# Calculated values: density of states near the Fermi level, band gap, surface energy and work function of films that contain phosphorus

Listed here are the density of states near the Fermi level, band gap, surface energy and work function of 14 films that contain phosphorus. Each value was computed with PBE in GPAW 26.7.0.

| crystal | crystal structure | film | DOS within 0.2 eV of the Fermi level (states/eV per atom) | band gap (eV) | surface energy (J/m²) | work function (eV) |
|---|---|---|---|---|---|---|
| LiCu2P2(100) | I4/mmm | 5.8 Å | 0.18 | 0.0 | 0.652 | 4.1 |
| ScCuP2(100) | P4/nmm | 3.6 Å | 0.29 | 0.0 | 1.067 | 4.6 |
| Al2AsP(11-20) | R-3m | 12.7 Å | 0.34 | 0.0 | 0.764 | 4.7 |
| ZrCoP2(100) | P4/nmm | 3.6 Å | 0.46 | 0.0 | 1.623 | 4.4 |
| Ta2AsP(11-20) | P-6m2 | 8.4 Å | 0.46 | 0.0 | 2.215 | 4.3 |
| TaP(11-20) | WC type | 11.6 Å | 0.46 | 0.0 | 2.548 | 4.2 |
| Ca2P(11-20) | R-3m | 18.7 Å | 0.53 | 0.0 | 0.639 | 2.9 |
| TaNb5P6(010) | Imm2 | 10.0 Å | 0.53 | 0.0 | 2.638 | 4.6 |
| TaNbP2(100) | Imm2 | 6.6 Å | 0.64 | 0.0 | 2.396 | 4.1 |
| NbVP2(010) | Imm2 | 6.6 Å | 0.65 | 0.0 | 2.171 | 4.3 |
| TiMoP2(010) | Imm2 | 6.6 Å | 0.75 | 0.0 | 2.195 | 4.4 |
| MnP(001) | Pnma | 5.9 Å | 0.81 | 0.0 | 1.947 | 5.0 |
| Ru2SbP(010) | Pmn2_1 | 6.5 Å | 0.85 | 0.0 | 1.453 | 4.3 |
| VP(10-10) | NiAs type | 5.4 Å | 1.00 | 0.0 | 1.563 | 4.9 |

Of these crystals, TaNb5P6(010) has the highest surface energy, at 2.638 J/m². Ca2P(11-20) has the lowest surface energy, at 0.639 J/m². The surface energy and the density of states near the Fermi level show no clear relation here. The 4 crystals that contain tantalum have a mean surface energy of 2.449 J/m². The rest average 1.407 J/m².